Calculated volume per atom and formation energy of crystals that contain lanthanum

Calculations with WC in GPAW have now been completed for 12 crystals that contain lanthanum, and the table presents the resulting volume per atom and formation energy. The column for mean atomic mass requires no calculation, since it is determined by the formula.

| crystal | structure | volume per atom (Å³) | mean atomic mass (u) | formation energy (eV/atom) |
|---|---|---|---|---|
| LaAl6 | Pm-3m | 31.4 | 42.97 | 0.5848 |
| LaGa6 | Pm-3m | 28.8 | 79.61 | 0.3083 |
| LaZnAl | P-6m2 | 23.0 | 77.09 | −0.3878 |
| LaB6 | Pm-3m | 10.1 | 29.11 | −0.5634 |
| LaAlGa | P-6m2 | 24.0 | 78.54 | −0.5876 |
| LaAu3 | Fm-3m | 21.7 | 182.45 | −0.6449 |
| LaRu2Ge2 | I4/mmm | 18.5 | 97.26 | −0.6870 |
| LaAlGe | P-6m2 | 23.0 | 79.51 | −0.7249 |
| LaRhGe3 | I4mm | 19.5 | 91.94 | −0.8167 |
| LaRh2Ge2 | I4/mmm | 18.4 | 98.00 | −0.9298 |
| LaYGa2O6 | R32 | 11.5 | 46.33 | −2.7420 |
| LaScO3 | P3m1 | 13.6 | 46.37 | −3.3983 |

Among all entries, the formation energy is highest for LaAl6, with 0.5848 eV/atom, and lowest for LaScO3, with −3.3983 eV/atom. The table shows a tendency for formation energy and volume per atom to increase together, though not without exceptions. This does not hold for LaB6 and LaRhGe3. The formation energy is −0.5634 eV/atom for LaB6 and −0.8167 eV/atom for LaRhGe3, while the volume per atom is 10.1 Å³ and 19.5 Å³, so the volume per atom of LaB6 is smaller.